This section treats 8 crystals with the bcc structure. The table gives their elastic constant C11 and elastic constant C12, each computed with r2SCAN in the unnamed code.

```
crystal  C11 (GPa)  C12 (GPa)
Sr              11         10
Ba              13          6
Li              14         13
Ru              58        430
Ag              95        104
Ti             138         82
Cu             157        164
Cr             543        148
```

Crystals with a higher elastic constant C12 mostly have a higher elastic constant C11 as well. One exception concerns Ru and Ti: Ru has the higher elastic constant C12, 430 GPa compared with 82 GPa, but its elastic constant C11, 58 GPa, is lower than the 138 GPa of Ti.